# Crystals that contain titanium and their computed effective electron mass and band gap

For 10 crystals that contain titanium, we calculated effective electron mass and band gap with mBJ as implemented in VASP, and the results are collected below. The geometries come from an earlier relaxation with r2SCAN.

| crystal | electron mass (mₑ) | band gap (eV) |
|---|---|---|
| Ba2TiPbO6 (Pmm2) | 0.28 | 0.795 |
| ZrTiSn2O6 (P4mm) | 1.29 | 1.520 |
| SrTiAl2O6 (R32) | 1.49 | 2.237 |
| Ca3HfTiO7 (I4mm) | 0.92 | 2.793 |
| SrCa2Ti3O9 (Amm2) | 0.90 | 3.043 |
| CaTi2PbO6 (Amm2) | 1.03 | 3.045 |
| ZrTiPb2O6 (Fm-3m) | 0.92 | 3.107 |
| Sr2HfTiO6 (Pmm2) | 1.98 | 3.216 |
| CsLuTi2O6 (Amm2) | 2.04 | 3.298 |
| Zr2HfTiO8 (I-42m) | 3.71 | 4.376 |

The band gap and the effective electron mass tend to go up together: where the band gap is larger, the effective electron mass is mostly larger as well. The tendency does not hold for ZrTiPb2O6 and SrTiAl2O6. The band gap is 3.107 eV for ZrTiPb2O6 and 2.237 eV for SrTiAl2O6, while the effective electron mass is 0.92 mₑ and 1.49 mₑ respectively, so the effective electron mass of ZrTiPb2O6 is smaller.

A further counterexample: SrCa2Ti3O9 has a larger band gap than ZrTiSn2O6, 3.043 eV compared with 1.520 eV, and still its effective electron mass (0.90 mₑ) is smaller than that of ZrTiSn2O6 (1.29 mₑ). At one end of the band gap range we find Zr2HfTiO8 with 4.376 eV, and at the other end Ba2TiPbO6 with 0.795 eV.